### Maximum atomic spin moment, substitution energy and gap between filled and empty levels: results for point defects in crystals that contain bromine

Calculations with PBE+D3(BJ) in GPAW gave maximum atomic spin moment, substitution energy and gap between filled and empty levels for 8 point defects in crystals that contain bromine, as tabulated below.

| crystal | crystal structure | defect | max. spin moment of an atom (μB) | substitution energy (eV) | gap between filled and empty levels (eV) |
|---|---|---|---|---|---|
| BeBr2 | Ibam | Sb-doped, cell of 30 atoms | 0.313 | 2.97 | 0.898 |
| MgBr2 | CdI2 type | S-doped, −0.5% biaxial strain in the (0001) plane, cell of 27 atoms | 0.393 | 2.50 | 0.618 |
| MgCdI2Br2 | Pmm2 | Te-doped, cell of 24 atoms | 0.354 | 1.96 | 0.257 |
| CdHgI2Br2 | P-4m2 | S-doped, cell of 24 atoms | 0.384 | 1.94 | 0.000 |
| CdHgBr4 | P-4m2 | Te-doped, +0.75% biaxial strain in the (001) plane, cell of 24 atoms | 0.358 | 1.72 | 0.275 |
| BiSbBr6 | R3 | Si-doped, cell of 32 atoms | 0.252 | 1.47 | 0.301 |
| BiSBr | Pnma | Cd-doped, cell of 24 atoms | 0.261 | 1.39 | 0.028 |
| SiPBr | Ima2 | S-doped, cell of 30 atoms | 0.201 | 0.36 | 0.126 |

Crystals with a larger maximum atomic spin moment mostly have a higher substitution energy as well. An exception: S-doped CdHgI2Br2 has a maximum atomic spin moment of 0.384 μB against 0.313 μB for Sb-doped BeBr2, so the larger value, but a substitution energy of 1.94 eV against 2.97 eV, which is lower. Values of substitution energy range from 0.36 eV for S-doped SiPBr to 2.97 eV for Sb-doped BeBr2. Energies are for neutral defects, referenced to the pure elements as the source and sink of atoms.